### Films with (001) faces: band gap and ionisation energy

For 8 films with (001) faces, band gap and ionisation energy were computed with HSE06@PBE, using GPAW, and are collected below. No relaxation was part of these runs. The structures had already been relaxed with PBE.

| crystal | crystal structure | film | band gap (eV) | ionisation energy (eV) |
|---|---|---|---|---|
| Si(001) | Cmcm | 19.1 Å, H-capped | 1.1 | 4.7 |
| WSBr(001) | F-43m | 15.1 Å | 1.4 | 4.9 |
| Ge(001) | P4_32_12 | 3.6 Å, H-capped | 3.5 | 6.2 |
| SiO2(001) | rutile | 4.0 Å | 3.8 | 8.4 |
| Ba2HfO4(001) | I4/mmm | 13.6 Å | 4.0 | 4.9 |
| BaO2(001) | I4/mmm | 10.4 Å | 4.1 | 5.7 |
| MgTa2O6(001) | P4_2/mnm | 18.5 Å | 4.7 | 8.8 |
| BaWO4(001) | I4_1/a | 12.9 Å | 6.3 | 8.1 |

Looking down the band gap column, the values run from 1.1 eV for Si(001) to 6.3 eV for BaWO4(001). Sorting by band gap roughly sorts by ionisation energy as well, with a larger band gap usually meaning a higher ionisation energy. Compared with Ge(001), Ba2HfO4(001) has a larger band gap, 4.0 eV against 3.5 eV, and nevertheless a lower ionisation energy, 4.9 eV against 6.2 eV. Averaged over the 5 crystals that contain oxygen, the band gap is 4.6 eV. The remaining crystals average 2.0 eV.